This table holds calculated change in volume per atom and distance to the site's neighbours for 15 point defects in crystals that contain cadmium. The method is PBEsol, and the program is VASP.

```
crystal	crystal structure	defect	change in volume (%)	mean distance to neighbours (Å)
Mg2CdO3	C2/m	5.56% P	5.0	2.4207
Sc2CdS4	spinel	12.5% Sb	4.2	2.8228
Cd3Se2S	P3m1	25% Sb	2.3	2.8028
CaCd3O4	P4/mmm	8.33% Sb	2.0	2.3329
ZnCd2Te3	I-4m2	Al-doped, cell of 30 atoms	1.4	2.6997
Zn3Cd3TeS5	P3m1	Al-doped, cell of 36 atoms	1.3	2.3350
Cd5Se2S3	R3m	6.67% In	1.1	2.5934
CdAs2	I4_122	25% Se	0.2	2.6761
CdTe	wurtzite	5.56% Ga	0.0	2.7432
Cd4Te3Se	Amm2	25% Ga	-0.9	2.7191
LiLaCdP2	Pmmm	25% Ga	-1.0	2.7057
MgCd3Se2S2	Cmm2	Cu-doped, cell of 32 atoms	-1.7	2.3421
CdHgTeS	Pmm2	12.5% P	-2.3	2.4675
Cd2HgTe3	I-4m2	P-doped, cell of 30 atoms	-2.4	2.4929
Cd2HgTe2Se	P3m1	25% As	-4.0	2.6180
```

Of all entries, Sc2CdS4 with 12.5% Sb has the largest distance to the site's neighbours (2.8228 Å) and CaCd3O4 with 8.33% Sb the smallest (2.3329 Å). Sorting by distance to the site's neighbours leaves the change in volume per atom without a clear pattern. CaCd3O4 with 8.33% Sb and Cu-doped MgCd3Se2S2 have nearly the same distance to the site's neighbours (2.3329 Å and 2.3421 Å) but clearly different changes in volume per atom (2.0 % and -1.7 %).